Below are 10 crystals that contain titanium with their formation energy, effective hole mass and minimum direct gap. Each value was calculated in CP2K with PBEsol.

| crystal | structure | formation energy (eV/atom) | hole mass (mₑ) | minimum direct gap (eV) |
|---|---|---|---|---|
| Ba2SrTi3O9 | Amm2 | -3.24 | 1.112 | 2.4 |
| ZrTiPb2O6 | P4/mmm | -2.46 | 0.414 | 2.1 |
| Sr2TiO4 | I4/mmm | -3.16 | 1.385 | 2.1 |
| Ba2SrTi3O9 | P-3m1 | -3.23 | 1.071 | 1.9 |
| TiSi2SnO8 | Immm | -2.43 | 1.671 | 1.8 |
| TiGe3O8 | C2/m | -1.98 | 1.463 | 1.8 |
| Ti2Pb3O7 | I4/mmm | -2.16 | 0.417 | 1.8 |
| HfTiGe2O6 | P4/mmm | -2.21 | 1.527 | 1.7 |
| KLaTi2O6 | Fm-3m | -3.09 | 1.172 | 1.7 |
| TiSi2C3 | P6_3mc | -0.12 | 0.768 | 1.1 |

The table shows a trend. Where the formation energy is higher, the minimum direct gap is mostly smaller. Compare TiGe3O8 and KLaTi2O6. TiGe3O8 has the higher formation energy, -1.98 eV/atom against -3.09 eV/atom. But its minimum direct gap is larger, 1.8 eV against 1.7 eV. The formation energy is highest for TiSi2C3 and lowest for Ba2SrTi3O9 (Amm2). The values are -0.12 eV/atom and -3.24 eV/atom. 3 crystals in the table contain strontium. Their mean formation energy is -3.21 eV/atom, against -2.06 eV/atom for the rest.

These calculations do not show whether all of these crystals can be made. Some exist only on paper.